# The density of states near the Fermi level and maximum atomic spin moment of sheets that contain ruthenium from calculation

The calculations used PBEsol as implemented in Quantum ESPRESSO 7.5. They were carried out for 6 sheets that contain ruthenium. The table gives the resulting density of states near the Fermi level and maximum atomic spin moment.

<table>
<tr><th>crystal</th><th>DOS within 0.2 eV of the Fermi level (states/eV per atom)</th><th>max. spin moment of an atom (μB)</th></tr>
<tr><td>IrRuCl6</td><td>0.87</td><td>0.565</td></tr>
<tr><td>CoRuCl6</td><td>0.81</td><td>0.591</td></tr>
<tr><td>FeRuCS</td><td>0.91</td><td>0.612</td></tr>
<tr><td>FeRuSeC</td><td>0.84</td><td>1.091</td></tr>
<tr><td>FeRuTeC</td><td>0.80</td><td>1.216</td></tr>
<tr><td>FeRuBr6</td><td>1.16</td><td>3.615</td></tr>
</table>

No clear tendency links the density of states near the Fermi level to the maximum atomic spin moment here. The largest maximum atomic spin moment in the table belongs to FeRuBr6, with 3.615 μB. The smallest belongs to IrRuCl6, with 0.565 μB.